# Calculated shear modulus, density and transverse speed of sound of crystals that contain germanium

This table gives calculated shear modulus, density and transverse speed of sound for 9 crystals that contain germanium. The method is PET-MAD-S 1.6, and the program is UPET.

| crystal | structure | shear modulus (GPa) | density (g/cm³) | transverse speed of sound (km/s) |
|---|---|---|---|---|
| WMoSiGe3 | Cm | 147 | 9.98 | 3.833 |
| NbAuGeC | R3m | 19 | 8.71 | 1.476 |
| Mo2SiGe3 | Amm2 | 153 | 8.32 | 4.291 |
| SiGeSn2O8 | C2/m | 126 | 6.28 | 4.487 |
| Ge7C | Amm2 | 42 | 5.15 | 2.840 |
| Ba3GeSe4 | Pm-3m | 24 | 4.93 | 2.209 |
| Si3GeC2 | P3m1 | 81 | 3.81 | 4.595 |
| Si7Ge4Sn | Cm | 45 | 3.80 | 3.443 |
| Mg8Si3Ge | Pm-3m | 49 | 2.29 | 4.607 |

There is a tendency for the transverse speed of sound to be higher in crystals whose shear modulus is higher. The tendency does not hold for WMoSiGe3 and Mg8Si3Ge. The shear modulus of WMoSiGe3 is higher (147 GPa against 49 GPa), but its transverse speed of sound is lower (3.833 km/s against 4.607 km/s). Among the 6 crystals that contain silicon, the mean shear modulus is 100 GPa. The other crystals give a mean of 28 GPa.